### Computed bulk modulus, mean nearest-neighbour distance and minimum optical phonon frequency of crystals that contain aluminium

For 6 crystals that contain aluminium, the table reports the bulk modulus, mean nearest-neighbour distance and minimum optical phonon frequency. These are calculated values: VASP was used with optB88-vdW throughout.

| crystal | structure | bulk modulus (GPa) | mean nearest-neighbour distance (Å) | min. optical phonon at Γ (cm⁻¹) |
|---|---|---|---|---|
| Li2TiAl | Heusler | 58.70 | 2.676 | 228.0 |
| AlN | P-6m2 | 100.21 | 1.816 | −209.6 |
| Al2Co | antifluorite | 116.69 | 2.444 | 267.0 |
| Al4PN3 | P-43m | 151.54 | 2.001 | 245.3 |
| Al2CoPt | Heusler | 175.85 | 2.584 | 156.3 |
| AlRu2Mo | Heusler | 244.10 | 2.649 | 135.8 |

Comparing the mean nearest-neighbour distance with the bulk modulus across the table, no clear pattern appears. Although Li2TiAl and AlRu2Mo are almost equal in mean nearest-neighbour distance (2.676 Å against 2.649 Å), the bulk modulus of Li2TiAl is 58.70 GPa and that of AlRu2Mo is 244.10 GPa. The largest mean nearest-neighbour distance in the table belongs to Li2TiAl, at 2.676 Å. The smallest belongs to AlN, at 1.816 Å. The table follows the common convention of listing imaginary phonon frequencies as negative numbers. Any structure with one of these is not stable in its present form.